# The longitudinal speed of sound and shear modulus of crystals that contain europium from calculation

For 13 crystals that contain europium, the table gives the longitudinal speed of sound and shear modulus as calculated with MACE-MPA-0 in MACE.

```
crystal              longitudinal speed of sound (km/s)  shear modulus (GPa)
Eu2TeO (R-3m)                                       3.3                 22.1
EuLu3Cd2Hg2 (P-4m2)                                 2.9                 26.5
EuTe (rock salt)                                    3.3                 24.4
SrEuTeSe (R3m)                                      3.6                 25.4
EuPdSb (P6_3/mmc)                                   3.3                 21.3
SrEuGa8 (C2/m)                                      3.4                 20.4
Eu3CdO4 (Pm-3m)                                     4.5                 55.8
BaEu3O4 (Pm-3m)                                     4.4                 51.6
Eu3In4Pd4 (I-43m)                                   3.2                 14.2
EuRh2SiAs (Cmcm)                                    4.2                 47.5
EuTiSO2 (P4/mmm)                                    6.3                 71.3
Eu3CoO4 (Pm-3m)                                     4.7                 62.3
Eu2TeS (P4/mmm)                                     3.5                 26.7
```

The longitudinal speed of sound is highest for EuTiSO2 (6.3 km/s) and lowest for EuLu3Cd2Hg2 (2.9 km/s). As a tendency, a higher longitudinal speed of sound is found together with a higher shear modulus. Against this tendency, EuLu3Cd2Hg2 has a higher shear modulus than SrEuGa8 (26.5 GPa and 20.4 GPa) and still a lower longitudinal speed of sound (2.9 km/s and 3.4 km/s).